Using SIESTA at the vdW-DF-cx level, we calculated the band gap, formation energy and mean nearest-neighbour distance of 12 crystals that contain lanthanum. The table summarizes the results. The mean atomic mass requires no calculation, as the formula determines it.

```json
[
  {"crystal": "LaIn3", "structure": "Cu3Au type", "band gap (eV)": 0.0, "mean atomic mass (u)": 120.8, "formation energy (eV/atom)": -0.503, "mean nearest-neighbour distance (Å)": 3.35},
  {"crystal": "LaIrGe", "structure": "I4_1md", "band gap (eV)": 0.0, "mean atomic mass (u)": 134.6, "formation energy (eV/atom)": -0.759, "mean nearest-neighbour distance (Å)": 2.69},
  {"crystal": "LaGaGe", "structure": "I4_1md", "band gap (eV)": 0.0, "mean atomic mass (u)": 93.8, "formation energy (eV/atom)": -0.771, "mean nearest-neighbour distance (Å)": 2.72},
  {"crystal": "La2AlCu", "structure": "P4/mmm", "band gap (eV)": 0.0, "mean atomic mass (u)": 92.1, "formation energy (eV/atom)": -0.185, "mean nearest-neighbour distance (Å)": 3.15},
  {"crystal": "LiLa4CuO8", "structure": "Cmmm", "band gap (eV)": 0.6, "mean atomic mass (u)": 53.9, "formation energy (eV/atom)": -3.027, "mean nearest-neighbour distance (Å)": 2.13},
  {"crystal": "LaYAl2Se6", "structure": "R32", "band gap (eV)": 0.7, "mean atomic mass (u)": 75.6, "formation energy (eV/atom)": -1.369, "mean nearest-neighbour distance (Å)": 2.60},
  {"crystal": "KLaSn2O6", "structure": "P4/mmm", "band gap (eV)": 0.9, "mean atomic mass (u)": 51.1, "formation energy (eV/atom)": -2.356, "mean nearest-neighbour distance (Å)": 2.21},
  {"crystal": "La2SO2", "structure": "P-3m1", "band gap (eV)": 3.0, "mean atomic mass (u)": 68.4, "formation energy (eV/atom)": -3.399, "mean nearest-neighbour distance (Å)": 2.53},
  {"crystal": "LiLaSO", "structure": "P4/nmm", "band gap (eV)": 3.2, "mean atomic mass (u)": 48.5, "formation energy (eV/atom)": -2.679, "mean nearest-neighbour distance (Å)": 2.41},
  {"crystal": "LaGaO3", "structure": "Imma", "band gap (eV)": 3.3, "mean atomic mass (u)": 51.3, "formation energy (eV/atom)": -2.931, "mean nearest-neighbour distance (Å)": 2.07},
  {"crystal": "LaY3I4O4", "structure": "I4mm", "band gap (eV)": 3.3, "mean atomic mass (u)": 81.4, "formation energy (eV/atom)": -3.098, "mean nearest-neighbour distance (Å)": 2.62},
  {"crystal": "LaCl3", "structure": "P6_3/m", "band gap (eV)": 3.9, "mean atomic mass (u)": 61.3, "formation energy (eV/atom)": -2.671, "mean nearest-neighbour distance (Å)": 2.95}
]
```

In most cases, the formation energy is lower where the band gap is larger. The trend does not hold for LaCl3 and La2SO2. Although the band gap of LaCl3 is larger (3.9 eV versus 3.0 eV), its formation energy, −2.671 eV/atom, is higher than that of La2SO2, −3.399 eV/atom. For the 6 crystals that contain oxygen, the band gap averages 2.4 eV, compared with 0.8 eV for the rest. Calculations of this kind do not establish whether all of these crystals can be synthesised, and some exist only on paper.